The table lists 8 point defects in crystals that contain germanium. For each, it gives the distance to the site's neighbours and density of states near the Fermi level. The values were calculated with r2SCAN in the unnamed code.

<table>
<tr><th>crystal</th><th>crystal structure</th><th>defect</th><th>mean distance to neighbours (Å)</th><th>DOS within 0.4 eV of the Fermi level (states/eV per atom)</th></tr>
<tr><td>GePb3C2</td><td>P3m1</td><td>25% B</td><td>2.36</td><td>0.22</td></tr>
<tr><td>V3Ge</td><td>Pm-3n</td><td>As-doped, cell of 32 atoms</td><td>2.64</td><td>1.15</td></tr>
<tr><td>Si4Ge3Sn4C5</td><td>Pm</td><td>20% P</td><td>2.28</td><td>0.21</td></tr>
<tr><td>Ti3WSi3Ge</td><td>Pm</td><td>16.7% Al</td><td>2.80</td><td>0.51</td></tr>
<tr><td>Ti4Si3Ge</td><td>Fmmm</td><td>Ta-doped, cell of 32 atoms</td><td>2.79</td><td>0.56</td></tr>
<tr><td>Ge3C</td><td>R3m</td><td>2.78% P</td><td>1.90</td><td>0.14</td></tr>
<tr><td>WMoSi2Ge2</td><td>Amm2</td><td>25% Hf</td><td>2.73</td><td>0.22</td></tr>
<tr><td>CaAu2Ge2</td><td>I4/mmm</td><td>As-doped, cell of 25 atoms</td><td>2.71</td><td>0.28</td></tr>
</table>

Of all the crystals, As-doped V3Ge reached the highest density of states near the Fermi level: 1.15 states/eV per atom. Ge3C with 2.78% P had the lowest density of states near the Fermi level: 0.14 states/eV per atom. Density of states near the Fermi level and distance to the site's neighbours tended to rise together. A higher density of states near the Fermi level usually came with a larger distance to the site's neighbours. As-doped V3Ge went against this. Its density of states near the Fermi level was higher than that of Ti3WSi3Ge with 16.7% Al (1.15 states/eV per atom against 0.51 states/eV per atom). Yet its distance to the site's neighbours was smaller: 2.64 Å against 2.80 Å. Among the crystals that contain carbon, 3 in all, the density of states near the Fermi level averaged 0.19 states/eV per atom. The remaining crystals averaged 0.54 states/eV per atom.